**Mean nearest-neighbour distance, formation energy and density of crystals of space group Amm2 that contain carbon**

We calculated the mean nearest-neighbour distance, formation energy and density of 9 crystals of space group Amm2 that contain carbon with r2SCAN in VASP, and the results are listed below. The mean atomic mass is not a result of the calculations. It follows directly from the formula.

| crystal | mean nearest-neighbour distance (Å) | mean atomic mass (u) | formation energy (eV/atom) | density (g/cm³) |
|---|---|---|---|---|
| PbP2H5CI3 | 1.894 | 56 | -0.0775 | 3.66 |
| GeP2H5CI3 | 1.784 | 44 | 0.0531 | 2.89 |
| Sn7C | 2.535 | 105 | 0.4428 | 5.84 |
| Hf3Nb5C7N | 2.236 | 69 | -1.0012 | 9.84 |
| Y2Re4SiGeC2 | 2.207 | 105 | -0.4715 | 11.00 |
| TaNb5C6 | 2.267 | 60 | -0.2677 | 8.57 |
| TaW2MoC4 | 2.207 | 87 | -0.2268 | 13.44 |
| Nb3V2CN4 | 2.158 | 45 | -1.1001 | 7.38 |
| SnP2H5CI3 | 1.848 | 48 | -0.0198 | 3.10 |

As a rule of thumb, the density tends to be higher where the mean atomic mass is higher. There are exceptions. Not all crystals follow this pattern. The mean atomic mass is higher for Sn7C (105 u) than for Hf3Nb5C7N (69 u), whereas the density of Sn7C (5.84 g/cm³) is lower than that of Hf3Nb5C7N (9.84 g/cm³). Why is Sn7C less dense than Hf3Nb5C7N when its atoms are heavier? They take up more room, with a volume per atom of 30.0 Å³ against 11.6 Å³. Density is the mean atomic mass divided by the volume per atom, and the difference in volume outweighs the difference in mass. The mean density is 3.22 g/cm³ among the 3 crystals that contain phosphorus, compared with 9.35 g/cm³ among the rest.